**Volume per atom and shear modulus of crystals that contain titanium**

We calculated the volume per atom and shear modulus of 10 crystals that contain titanium with PBEsol, using the unnamed plane-wave code. The results are collected in the table.

```
crystal,structure,volume per atom (Å³),shear modulus (GPa)
ZrTiVN3,Imm2,9.9,149.3
TiTaNb2N4,P4mm,10.2,144.9
TiAlWC,P-6m2,13.2,127.2
TiGaRu2,P4/mmm,13.7,99.3
Ca2TiMn2O8,C2/m,11.6,61.5
TiS,P4/nmm,14.8,52.2
Ti3Pd2,I4/mmm,15.6,52.0
Ba2Ti2S5O,I4/mmm,20.0,48.9
TiTaAg2,P-6m2,16.8,45.5
Li4Ti3Nb,Im-3m,15.1,22.2
```

Of the crystals in the table, Ba2Ti2S5O had the largest volume per atom (20.0 Å³) and ZrTiVN3 the smallest volume per atom (9.9 Å³). In most cases, the crystals with the larger volume per atom showed the lower shear modulus. Ba2Ti2S5O and Li4Ti3Nb went against the tendency. The volume per atom was larger for Ba2Ti2S5O (20.0 Å³) than for Li4Ti3Nb (15.1 Å³), while the shear modulus of Ba2Ti2S5O (48.9 GPa) was higher than that of Li4Ti3Nb (22.2 GPa).